**Lattice parameter b and volume per atom calculated for crystals of space group P2_12_12_1**

Calculated values of lattice parameter b and volume per atom are given below for 6 crystals of space group P2_12_12_1. All were obtained with PBE+D3(BJ) using VASP.

| crystal | b (Å) | volume per atom (Å³) |
|---|---|---|
| SF4 | 5.454 | 15.75 |
| SeF4 | 5.707 | 16.04 |
| CdI2O6 | 5.831 | 15.77 |
| TeF4 | 5.954 | 16.05 |
| SeCl4 | 7.039 | 26.33 |
| SeBr4 | 7.431 | 30.82 |

Crystals with a larger lattice parameter b tend to have a larger volume per atom as well. Against this trend, the volume per atom of CdI2O6 (15.77 Å³) is smaller than that of SeF4 (16.04 Å³), even though the lattice parameter b of CdI2O6 (5.831 Å) is larger than that of SeF4 (5.707 Å). Among the crystals listed, SeBr4 has the largest volume per atom, at 30.82 Å³, and SF4 the smallest, at 15.75 Å³.